### Crystals of space group Cm: density and mean nearest-neighbour distance

We report here the density and mean nearest-neighbour distance of 12 crystals of space group Cm, each calculated with PBE in SIESTA 5.4.2.

| crystal | density (g/cm³) | mean nearest-neighbour distance (Å) |
|---|---|---|
| NaLaZn2Ag2 | 6.2 | 2.8289 |
| TaMoSi2Ge2 | 8.7 | 2.6712 |
| Hf4TeSe2S5 | 6.4 | 2.6053 |
| Al5Ni2Pt2Ir | 9.3 | 2.5152 |
| AlIn6As5N2 | 5.4 | 2.3943 |
| ZrHf2Ti2N5 | 9.2 | 2.1936 |
| Sc3InO6 | 4.5 | 2.0617 |
| ZrHf2SiO8 | 6.5 | 1.9030 |
| Al2GaInO6 | 5.0 | 1.8939 |
| GaIn2BN4 | 6.1 | 1.8210 |
| MgZnSi2O6 | 3.8 | 1.7217 |
| Na3LiC2O6 | 2.3 | 1.6373 |

Across the table, density and mean nearest-neighbour distance broadly rise together. For ZrHf2Ti2N5 and NaLaZn2Ag2, the trend does not hold: the density is 9.2 g/cm³ for ZrHf2Ti2N5 and 6.2 g/cm³ for NaLaZn2Ag2, whereas the mean nearest-neighbour distance is 2.1936 Å and 2.8289 Å, respectively, so the mean nearest-neighbour distance of ZrHf2Ti2N5 is smaller.